Values of formation energy, maximum zone-centre phonon frequency without LO shift and volume per atom for crystals of space group P-3m1

This table gives calculated formation energy, maximum zone-centre phonon frequency without LO shift and volume per atom for 6 crystals of space group P-3m1. The calculations used MACE-MPA-0 and were run in MACE.

| crystal | formation energy (eV/atom) | max. phonon at Γ, no LO shift (cm⁻¹) | volume per atom (Å³) |
|---|---|---|---|
| NiPtSe2 | -0.156 | 193.24 | 17.614 |
| Fe3Ni2Ir4Si3 | -0.287 | 358.97 | 12.756 |
| Ti2Ni | -0.053 | 239.50 | 14.803 |
| Rh3Si2 | -0.818 | 338.52 | 14.108 |
| Fe3Ni2Pd4Si3 | -0.248 | 321.93 | 12.998 |
| Hf5TiC2N4 | -1.534 | 612.27 | 11.607 |

Of the crystals listed, Hf5TiC2N4 has the highest maximum zone-centre phonon frequency without LO shift, at 612.27 cm⁻¹, and NiPtSe2 has the lowest, at 193.24 cm⁻¹. There is a general tendency for the maximum zone-centre phonon frequency without LO shift to be lower when the volume per atom is larger. The tendency does not hold for Rh3Si2 and Fe3Ni2Pd4Si3: Rh3Si2 has the larger volume per atom of the two, 14.108 Å³ against 12.998 Å³, but its maximum zone-centre phonon frequency without LO shift, 338.52 cm⁻¹, is higher than that of Fe3Ni2Pd4Si3, 321.93 cm⁻¹.